# The Drude plasma energy and density of crystals that contain molybdenum

For this part of the work we calculated the Drude plasma energy and density of 8 crystals that contain molybdenum, using PBE as implemented in VASP, and the results are collected in the table below.

| crystal | Drude plasma energy (eV) | density (g/cm³) |
|---|---|---|
| TaWMo2 (P2/m) | 6.691 | 14.068 |
| TaNbMo (I4mm) | 6.882 | 11.809 |
| TaNbMo2 (P2/m) | 7.513 | 11.473 |
| TiTaMo2 (P2/m) | 6.576 | 10.608 |
| TaWMoP3 (R3) | 4.774 | 10.196 |
| HfMoSi (half-Heusler) | 2.692 | 8.623 |
| TiMo2 (I4/mmm) | 6.114 | 8.373 |
| TiAlCoMo (F-43m) | 3.961 | 6.577 |

The Drude plasma energy ranges from 2.692 eV for HfMoSi up to 7.513 eV for TaNbMo2. The table suggests that a higher Drude plasma energy goes, more often than not, with a higher density. This tendency does not hold everywhere. TaNbMo2 has a higher Drude plasma energy than TaWMo2 (7.513 eV against 6.691 eV), yet its density of 11.473 g/cm³ is lower than the 14.068 g/cm³ of TaWMo2. If we group together the 5 crystals that contain tantalum, their mean Drude plasma energy comes to 6.487 eV, while the other crystals average 4.256 eV. Although the Drude plasma energy of TaWMo2 (6.691 eV) is very close to that of TiTaMo2 (6.576 eV), the two differ clearly in density, with 14.068 g/cm³ against 10.608 g/cm³.